# Mean nearest-neighbour distance and density in crystals of space group P6_3/mmc

This table gives calculated mean nearest-neighbour distance and density of 13 crystals of space group P6_3/mmc. The calculations were done with r2SCAN-L in VASP. Mean atomic masses are taken from the formulas, not from the calculations.

| crystal | mean nearest-neighbour distance (Å) | density (g/cm³) | mean atomic mass (u) |
|---|---|---|---|
| MgMoN2 | 2.13 | 6.4 | 37.07 |
| C | 1.54 | 3.5 | 12.01 |
| MgCrN2 | 2.03 | 5.1 | 26.08 |
| Nb2AlN | 2.36 | 6.7 | 56.70 |
| MoAs | 2.56 | 8.6 | 85.44 |
| Ge | 2.48 | 5.1 | 72.63 |
| GaSe | 2.69 | 4.9 | 74.35 |
| Sn | 2.85 | 5.5 | 118.71 |
| MoP | 2.46 | 7.2 | 63.46 |
| Ti2AlN | 2.26 | 4.3 | 34.18 |
| MoC | 2.20 | 8.5 | 53.98 |
| MoN | 2.17 | 9.0 | 54.98 |
| Ti2SiN | 2.23 | 4.7 | 34.46 |

- For most crystals, the larger the mean nearest-neighbour distance, the higher the mean atomic mass.
- The trend does not always hold. Ti2AlN has a larger mean nearest-neighbour distance than MoN (2.26 Å against 2.17 Å), yet its mean atomic mass is lower: 34.18 u compared with 54.98 u.
- Sn and C mark the two ends of the range in mean nearest-neighbour distance, with 2.85 Å and 1.54 Å.
- Going down the group in the series MoN 2.17 Å, MoP 2.46 Å, MoAs 2.56 Å, the mean nearest-neighbour distance rises at each step.